The table lists the energy above the bulk, mean nearest-neighbour distance and layer spacing of 15 sheets that contain platinum, calculated with PET-MAD-S 1.6+D3(BJ) in UPET.

| crystal | form | energy above the bulk (J/m²) | mean nearest-neighbour distance (Å) | layer spacing (Å) |
|---|---|---|---|---|
| ZrPtSn2Se8 | 2 layers | 0.328 | 2.61 | 6.12 |
| HfPtSe4 | 2 layers | 0.371 | 2.57 | 6.11 |
| Tl2Pt4Bi3I3 | 2 layers | 0.454 | 2.75 | 6.09 |
| Hf4PtSe2S8 | 2 layers | 0.366 | 2.51 | 5.95 |
| ZrPtSe2S2 | 2 layers | 0.389 | 2.48 | 5.92 |
| HfPtSe2S2 | 2 layers | 0.392 | 2.48 | 5.91 |
| PtSnSe2S2 | 3 layers | 0.352 | 2.48 | 5.85 |
| TiPt2Se4S2 | 2 layers | 0.466 | 2.44 | 5.76 |
| HfPtS4 | 2 layers | 0.387 | 2.43 | 5.67 |
| Pt2SnSe4S2 | 2 layers | 0.375 | 2.47 | 5.64 |
| PtSnS4 | 3 layers | 0.398 | 2.42 | 5.50 |
| HfPt2S6 | 2 layers | 0.421 | 2.41 | 5.47 |
| Pt2SnS6 | 2 layers | 0.378 | 2.41 | 5.46 |
| PdPt3S8 | 2 layers | 0.488 | 2.39 | 5.33 |
| PtO2 | 4 layers | 0.449 | 2.03 | 4.09 |

Crystals with a larger layer spacing tend to have a larger mean nearest-neighbour distance as well. Compared with Tl2Pt4Bi3I3, ZrPtSn2Se8 has a larger layer spacing (6.12 Å against 6.09 Å) but a smaller mean nearest-neighbour distance (2.61 Å against 2.75 Å), contrary to the trend. For the 8 crystals that contain selenium, the mean layer spacing is 5.91 Å. The remaining crystals average 5.37 Å.